Project table of crystals of space group I4/m with Poisson's ratio, elastic constant C12 and shear modulus

Below are calculated Poisson's ratio, elastic constant C12 and shear modulus for 8 crystals of space group I4/m. The method throughout is PET-OMat-S, and the code is UPET 0.3.1.

```
crystal,Poisson's ratio,C12 (GPa),shear modulus (GPa)
Pt4W,0.336,190.66,96.41
Ta4NbC4,0.256,172.72,161.48
Sc4InN5,0.215,100.32,129.23
ThAl4C4,0.247,80.21,94.35
ZrO2,0.257,68.01,41.04
Ag4TeSe5,0.349,41.89,19.81
Ba2CuWSe6,0.379,37.13,11.90
B2Te5,0.240,-0.14,16.89
```

The shear modulus ranges from 11.90 GPa for Ba2CuWSe6 up to 161.48 GPa for Ta4NbC4. There is a rough trend in the table: a higher elastic constant C12 mostly comes with a higher shear modulus. Take Pt4W (elastic constant C12 190.66 GPa, shear modulus 96.41 GPa) and Ta4NbC4 (elastic constant C12 172.72 GPa, shear modulus 161.48 GPa). The first has the higher elastic constant C12, but its shear modulus is lower, which goes against the trend.